### Calculated effective electron mass and mean nearest-neighbour distance of crystals of three elements

For 19 crystals of three elements, the effective electron mass and mean nearest-neighbour distance were calculated with PBEsol using CP2K 2026.2, and the results are collected in the table below. The calculations do not produce the mean atomic mass, which is determined by the formula of each crystal.

```
crystal,structure,electron mass (mₑ),mean atomic mass (u),mean nearest-neighbour distance (Å)
Si2GeO6,C222,0.549,25.0,1.637
GaIn3P4,Amm2,0.049,67.3,2.463
Lu2Ge2O5,P-3m1,0.381,63.9,2.261
HfGeO4,P312,0.796,52.5,1.792
SiGeO4,Cc,0.520,27.5,1.674
KCoO2,R-3m,1.234,32.5,2.110
K4ICl3,Pm-3m,0.412,48.7,3.264
GaInP2,P3m1,0.066,61.6,2.421
Ba2SnO4,I4/mmm,0.354,65.3,2.256
Hg2As3I,C2/c,0.118,125.5,2.639
HfGeO4,Pmn2_1,0.350,52.5,1.953
SrZrO3,Amm2,0.574,45.4,2.175
CsBaBr3,Pnma,0.335,102.0,3.295
SnSiO4,Cc,0.515,35.1,1.691
LiAlC,P6_3/mmc,0.320,15.3,2.188
AlGa3O6,Cm,0.264,33.2,1.868
BaSr2O3,Cmcm,0.677,60.1,2.549
SiGeO4,Cmmm,0.309,27.5,1.820
K2PtBr4,P4/mmm,0.664,84.7,2.720
```

The effective electron mass ranges from 0.049 mₑ for GaIn3P4 to 1.234 mₑ for KCoO2. In this table, the mean nearest-neighbour distance and the effective electron mass show no clear relationship. For HfGeO4 (P312), the mean nearest-neighbour distance is 1.792 Å and the effective electron mass 0.796 mₑ. For SiGeO4 (Cmmm), the figures are 1.820 Å and 0.309 mₑ, so a similar mean nearest-neighbour distance comes with a clearly different effective electron mass. Averaged over the 3 crystals that contain potassium, the effective electron mass is 0.770 mₑ. The remaining crystals average 0.386 mₑ.